Below are calculated values of minimum optical phonon frequency, longitudinal speed of sound and mean nearest-neighbour distance for 11 crystals of space group F-43m. All calculations used PBE in GPAW.

```
crystal	min. optical phonon at Γ (cm⁻¹)	longitudinal speed of sound (km/s)	mean nearest-neighbour distance (Å)
LiAl5S8	116.38	6.99	2.338
LaMgAlAu	76.61	3.48	3.115
Hf5SiN8	50.16	6.19	2.018
YZnAlPd	90.32	4.20	2.874
NbMnAlCo	216.48	6.92	2.576
TiNiWMo	139.88	5.33	2.675
MgZnIn4O8	79.80	5.90	2.095
TaMnAlCo	200.26	6.10	2.576
K2InTl	63.08	2.17	3.534
ZnRhIrGe	141.65	4.50	2.634
LuZnAlPd	95.77	3.81	2.838
```

The longitudinal speed of sound ranges from 2.17 km/s for K2InTl to 6.99 km/s for LiAl5S8. The longitudinal speed of sound and the mean nearest-neighbour distance tend to move in opposite directions. Where the longitudinal speed of sound is higher, the mean nearest-neighbour distance is mostly smaller. NbMnAlCo departs from the tendency relative to MgZnIn4O8: a higher longitudinal speed of sound (6.92 km/s against 5.90 km/s) with a larger mean nearest-neighbour distance (2.576 Å against 2.095 Å). The calculations do not address whether these crystals can all be made. Some have not been made.